Table of formation energy, band gap and lattice parameter a for crystals of space group P-31m that contain oxygen

Listed below are 8 crystals of space group P-31m that contain oxygen. Their formation energy, band gap and lattice parameter a were calculated in VASP with PBEsol.

| crystal | formation energy (eV/atom) | band gap (eV) | a (Å) |
|---|---|---|---|
| Sn6O | -0.183 | 0.000 | 5.98 |
| ThZr2O6 | -3.579 | 4.100 | 5.47 |
| SrW2O6 | -2.307 | 0.000 | 5.35 |
| SnSb2O6 | -1.471 | 0.980 | 5.33 |
| In2MoO6 | -1.718 | 1.996 | 5.27 |
| CaW2O6 | -2.317 | 0.000 | 5.05 |
| MgW2O6 | -2.188 | 0.000 | 4.96 |
| CrP2O6 | -1.937 | 0.000 | 4.50 |

Sn6O tops the table in formation energy with -0.183 eV/atom, and ThZr2O6 comes last with -3.579 eV/atom. Here, knowing lattice parameter a says little about formation energy. Going down the group in MgW2O6 -2.188 eV/atom, CaW2O6 -2.317 eV/atom, SrW2O6 -2.307 eV/atom, formation energy changes without a steady direction.